# Crystals of space group P3m1: minimum direct gaps

For 14 crystals of space group P3m1, the minimum direct gaps were calculated with r2SCAN+D4 in VASP 6.6.1, and the results are collected in the table. Before these calculations, the structures were relaxed with a different method, PBEsol. Mean atomic masses are given for reference. They follow from the chemical formulas and are not results of the calculations.

| crystal | minimum direct gap (eV) | mean atomic mass (u) |
|---|---|---|
| MgHg2SeS2 | 0.2 | 94.8 |
| GaIn3N4 | 0.3 | 58.8 |
| MgCd2TeS2 | 0.6 | 73.5 |
| GaInN2 | 0.7 | 53.1 |
| GaInAsP | 0.7 | 72.6 |
| AlIn2As3 | 0.8 | 80.2 |
| InAlSb2 | 0.9 | 96.3 |
| ZnCdHgS3 | 1.0 | 79.1 |
| MgZn3O4 | 1.7 | 35.6 |
| Al3InN4 | 1.8 | 31.5 |
| Al5InN6 | 1.9 | 27.8 |
| GaAlN2 | 3.4 | 31.2 |
| RbNaCO3 | 3.5 | 28.1 |
| Al5GaN6 | 4.0 | 24.1 |

The minimum direct gap and the mean atomic mass broadly move in opposite directions: where the minimum direct gap is larger, the mean atomic mass is mostly lower. InAlSb2 and GaIn3N4 go against this tendency. The minimum direct gap of InAlSb2 is larger (0.9 eV against 0.3 eV), while its mean atomic mass is higher: 96.3 u against 58.8 u.